Using PBE in VASP 6.6.1, we computed the volume per atom, minimum direct gap and effective hole mass of 9 crystals that contain tellurium. The table summarizes what came out.

```
crystal      structure  volume per atom (Å³)  minimum direct gap (eV)  hole mass (mₑ)
MgZn3Te4            Cm                  30.8                      1.2           0.258
ZnIn2Te4           I-4                  35.2                      0.8           0.197
La2TeS2          P-3m1                  30.5                      2.2           0.533
GePb4Te2Se3         Cm                  31.2                      0.5           0.209
In2Sb2Te5Se         Cm                  33.5                      0.5           0.420
Mg5Te4S         I4/mmm                  25.1                      0.9           0.539
ZnCd3Te4         P-43m                  34.5                      0.7           0.147
Zn5BeTeS5         P3m1                  20.6                      1.1           0.378
Zn2HgPbTe4          Cm                  34.0                      1.2           0.262
```

Of the crystals listed, ZnIn2Te4 has the largest volume per atom (35.2 Å³) and Zn5BeTeS5 has the smallest volume per atom (20.6 Å³). The table shows an inverse tendency between volume per atom and effective hole mass. A larger volume per atom mostly comes with a smaller effective hole mass. La2TeS2 and Zn5BeTeS5 go against this tendency. The volume per atom of La2TeS2 (30.5 Å³) is larger than that of Zn5BeTeS5 (20.6 Å³), yet its effective hole mass (0.533 mₑ) is larger than the effective hole mass of Zn5BeTeS5 (0.378 mₑ). A second exception is In2Sb2Te5Se, which has a larger volume per atom than MgZn3Te4 (33.5 Å³ against 30.8 Å³), yet its effective hole mass is larger than that of MgZn3Te4 (0.420 mₑ against 0.258 mₑ). Compare In2Sb2Te5Se (volume per atom 33.5 Å³) with Zn2HgPbTe4 (volume per atom 34.0 Å³). The volume per atom is nearly the same, yet the effective hole mass is 0.420 mₑ in one case and 0.262 mₑ in the other.